# Ionisation energy and minimum direct gap computed for a set of films that contain boron

Calculations with HSE06 in VASP gave the ionisation energy and minimum direct gap of the 10 films that contain boron listed here. Structural relaxation had been done earlier with PBEsol, and those structures were used as input.

```
crystal           crystal structure                     film  ionisation energy (eV)  minimum direct gap (eV)
Al4BSb5(100)                   Imm2                    8.4 Å                   5.263                      1.1
GaBP2(11-20)                   P3m1                    5.2 Å                   5.711                      1.1
B3BiSbAs(11-20)                P3m1                    7.3 Å                   5.009                      1.3
Al2BAs2P(010)                     –   11 Å, P at the surface                   5.102                      1.5
VBS4(100)                       I-4                    5.1 Å                   6.415                      1.6
AlGa2BAs4(11-20)               P3m1                    9.6 Å                   5.393                      1.7
BAs(110)                          –  12 Å, As at the surface                   5.534                      2.0
BP(110)                 zinc blende                    6.4 Å                   6.255                      2.3
Al5B2N7(110)                      –   11 Å, B at the surface                   7.322                      2.7
BN(11-20)                  wurtzite                    6.4 Å                   7.349                      5.5
```

The calculated ionisation energy was highest for BN(11-20) (7.349 eV) and lowest for B3BiSbAs(11-20) (5.009 eV). Crystals with a higher ionisation energy mostly had a larger minimum direct gap as well. GaBP2(11-20) and Al2BAs2P(010) did not follow this tendency. GaBP2(11-20) had the higher ionisation energy of the two (5.711 eV against 5.102 eV), but its minimum direct gap of 1.1 eV was smaller than the 1.5 eV of Al2BAs2P(010). The mean ionisation energy was 5.260 eV for the 4 crystals that contain arsenic, and 6.386 eV for the rest.